The table below gives the mean nearest-neighbour distance and work function of 16 films with (001) faces. I calculated all values with PBEsol in VASP.

```
crystal        crystal structure                     film  mean nearest-neighbour distance (Å)  work function (eV)
VNiPt(001)                  C2/c                    6.4 Å                               2.5036               5.131
ReW2(001)                      –   13 Å, W at the surface                               2.6517               5.071
Ni(001)                      fcc                   13.9 Å                               2.4262               5.049
CoRu3(001)                  C2/m                   13.7 Å                               2.5425               4.954
Co(001)                        –  10 Å, Co at the surface                               2.4131               4.771
AlPt(001)                      –   7 Å, Al at the surface                               2.5229               4.606
CoNi2Si3(001)                  –   8 Å, Co at the surface                               2.2428               4.579
Ag(001)                      fcc                   14.2 Å                               2.8520               4.436
Ga2Sn(001)                     –   7 Å, Ga at the surface                               3.0366               4.376
Ni2SiGe(001)              P2_1/m                    5.7 Å                               2.2795               4.373
ZnGa2Au3(001)                  –   9 Å, Zn at the surface                               2.5675               4.268
W(001)                         –   14 Å, W at the surface                               2.6822               4.228
Mg3Zn2Cd(001)                  –  14 Å, Cd at the surface                               2.7608               3.982
PtPb4(001)                  Ccce                   13.4 Å                               2.7930               3.928
K2PdF4(001)               I4/mmm                    6.4 Å                               2.2887               2.901
Y2ScS3(001)                    –    8 Å, Y at the surface                               2.5654               2.498
```

No clear trend links the mean nearest-neighbour distances in the table to the work functions.